Here we have 18 crystals of space group R-3m that contain tellurium. Their volume per atom and density were computed with PET-MAD-S 1.6+D3(BJ), using UPET 0.3.1. The mean atomic mass column is not a result of the calculations but follows from the formula.

| crystal | volume per atom (Å³) | density (g/cm³) | mean atomic mass (u) |
|---|---|---|---|
| Bi2Te2Se | 32.60 | 7.663 | 150.43 |
| Sb2Te2Se | 31.07 | 6.176 | 115.54 |
| Bi2Te3 | 35.01 | 7.597 | 160.15 |
| BTe | 20.19 | 5.692 | 69.20 |
| MgTe | 32.32 | 3.903 | 75.95 |
| Bi4Te3Se3 | 31.69 | 7.627 | 145.56 |
| As2Te3 | 28.33 | 6.244 | 106.53 |
| Bi8Te9 | 34.87 | 7.900 | 165.90 |
| PbBi6Te10 | 34.90 | 7.662 | 161.00 |
| Bi2TeSe2 | 30.70 | 7.610 | 140.70 |
| BeTe | 23.33 | 4.862 | 68.31 |
| Sb2TeS2 | 26.78 | 5.398 | 87.05 |
| Sb2TeSe2 | 28.76 | 6.109 | 105.81 |
| Bi2TeI | 37.83 | 7.379 | 168.12 |
| ZnTe | 27.38 | 5.851 | 96.49 |
| Bi2Te2S | 31.31 | 7.481 | 141.04 |
| Sb2Te3 | 32.88 | 6.326 | 125.26 |
| Sb8Te9 | 32.40 | 6.399 | 124.85 |

For the volume per atom, the extremes are Bi2TeI (37.83 Å³) and BTe (20.19 Å³). There is a clear tendency in the table for a larger volume per atom to come with a higher mean atomic mass. Look at MgTe and As2Te3 to see that the rule is not strict: MgTe has a larger volume per atom (32.32 Å³ against 28.33 Å³), but a lower mean atomic mass (75.95 u against 106.53 u). A further counterexample: Sb2Te3 has a larger volume per atom than Bi4Te3Se3, 32.88 Å³ compared with 31.69 Å³, and still its mean atomic mass (125.26 u) is lower than that of Bi4Te3Se3 (145.56 u). Look at As2Te3 28.33 Å³, Sb2Te3 32.88 Å³, Bi2Te3 35.01 Å³: a single element moves down its group, and the volume per atom goes up every time. MgTe and Bi4Te3Se3 have nearly the same volume per atom (32.32 Å³ and 31.69 Å³), but clearly different mean atomic masses: 75.95 u against 145.56 u.